Below are density, density of states near the Fermi level and volume per atom of 6 crystals of space group Cmcm that contain tin, all computed with PBEsol in the unnamed code.

```
crystal,density (g/cm³),DOS within 0.2 eV of the Fermi level (states/eV per atom),volume per atom (Å³)
KSn,3.295,0.46,39.76
BaSn,5.579,0.39,38.10
CaSn,4.494,0.50,29.34
ZrSn2,8.118,0.35,22.41
AuSn,12.202,0.46,21.48
CaCu2Sn2,6.433,0.34,20.89
```

Crystals with a higher density mostly have a smaller volume per atom. Against this tendency, the density of BaSn exceeds that of CaSn (5.579 g/cm³ against 4.494 g/cm³), while its volume per atom is larger: 38.10 Å³ against 29.34 Å³. The mean atomic mass explains it. BaSn averages 128 u per atom against 79 u for CaSn, enough to make it the denser of the two although its volume per atom is larger. Of all entries, AuSn has the highest density (12.202 g/cm³) and KSn the lowest (3.295 g/cm³).